# Computed formation energy, maximum zone-centre phonon frequency without LO shift and mean nearest-neighbour distance of crystals that contain copper

For 10 crystals that contain copper the formation energy, maximum zone-centre phonon frequency without LO shift and mean nearest-neighbour distance were computed with SevenNet-l3i5, using SevenNet, and the results are listed below.

```
crystal,structure,formation energy (eV/atom),"max. phonon at Γ, no LO shift (cm⁻¹)",mean nearest-neighbour distance (Å)
CrInFeCu,P4mm,0.335,235.98,2.55
CoCu2Ag,R3m,0.211,284.90,2.56
CoCuPt,P3m1,0.026,299.18,2.54
Hf2Cu,I4/mmm,-0.171,154.10,2.84
AlNiCu2,Heusler,-0.218,300.41,2.50
CuO,rock salt,-0.420,338.08,2.12
CuBiCl4,Cmmm,-0.779,256.37,2.60
Ba2CuTe3,P-6,-0.935,199.17,2.80
AlInCu3O6,R3m,-1.229,566.96,1.96
HfAl2Cu2SnO8,Imm2,-1.986,692.05,1.98
```

- In most cases, a crystal whose maximum zone-centre phonon frequency without LO shift is higher has a mean nearest-neighbour distance that is smaller.
- The trend does not hold everywhere. CoCu2Ag has a higher maximum zone-centre phonon frequency without LO shift than CrInFeCu (284.90 cm⁻¹ vs. 235.98 cm⁻¹), and still its mean nearest-neighbour distance (2.56 Å) is larger than that of CrInFeCu (2.55 Å).
- The 3 crystals that contain oxygen have a mean maximum zone-centre phonon frequency without LO shift of 532.36 cm⁻¹, while the rest average 247.16 cm⁻¹.